# Table of gallium vacancies in crystals that contain antimony with maximum shift of a host atom, defect formation energy and outward shift of the neighbours

What follows is a table of 13 gallium vacancies in crystals that contain antimony. The maximum shift of a host atom, defect formation energy and outward shift of the neighbours in it were calculated at the PBEsol level with VASP 6.6.1.

| crystal | crystal structure | defect | max. shift of a host atom (Å) | defect formation energy (eV) | mean outward shift of neighbours (Å) |
|---|---|---|---|---|---|
| Al2Ga2SbN3 | Pm | Ga vacancy (next to 1 N), cell of 31 atoms | 0.13 | 1.0 | 0.11 |
| Al2Ga4SbP5 | Cm | Ga vacancy (site 2 of 4), cell of 23 atoms | 0.19 | 3.6 | -0.14 |
| Al2Ga2SbAs3 | R3m | Ga vacancy (next to 4 As), cell of 31 atoms | 0.23 | 2.8 | -0.20 |
| Ga6Sb5As | Pm | Ga vacancy (site 2 of 6), cell of 23 atoms | 0.40 | 2.0 | -0.28 |
| Al3GaSb3As | R3m | Ga vacancy, cell of 31 atoms | 0.34 | 2.5 | -0.29 |
| Al2GaSb3 | P3m1 | Ga vacancy, cell of 23 atoms | 0.39 | 2.1 | -0.30 |
| Al3GaSbAs3 | R3m | Ga vacancy, cell of 31 atoms | 0.72 | 2.9 | -0.30 |
| GaSb | wurtzite | Ga vacancy, cell of 35 atoms | 0.42 | 1.6 | -0.32 |
| AlGaIn2Sb4 | R3m | Ga vacancy, cell of 31 atoms | 0.81 | 1.9 | -0.33 |
| GaInSb2 | R3m | Ga vacancy, cell of 27 atoms | 0.64 | 2.0 | -0.35 |
| Ga7SbAs2P4 | Cm | Ga vacancy (next to 1 As, 1 P and 2 Sb), cell of 27 atoms | 0.64 | 2.3 | -0.36 |
| Ga4Sb3As | R3m | Ga vacancy (site 3 of 4), cell of 31 atoms | 0.40 | 1.8 | -0.36 |
| Al2Ga3SbAs4 | R3m | Ga vacancy (site 1 of 3), cell of 29 atoms | 0.44 | 1.6 | -0.39 |

The largest maximum shift of a host atom in the table belongs to the Ga vacancy in AlGaIn2Sb4 (0.81 Å). The smallest belongs to the Ga vacancy in Al2Ga2SbN3 (0.13 Å). Looking down the columns, crystals with a larger outward shift of the neighbours usually show a smaller maximum shift of a host atom. Compare the Ga vacancy in Al3GaSbAs3 with the Ga vacancy in Ga4Sb3As. Although the Ga vacancy in Al3GaSbAs3 has the larger outward shift of the neighbours, -0.30 Å against -0.36 Å, its maximum shift of a host atom of 0.72 Å is larger than that of the Ga vacancy in Ga4Sb3As, 0.40 Å.

The defect energies are for neutral defects, with atoms taken from or given to the pure elements.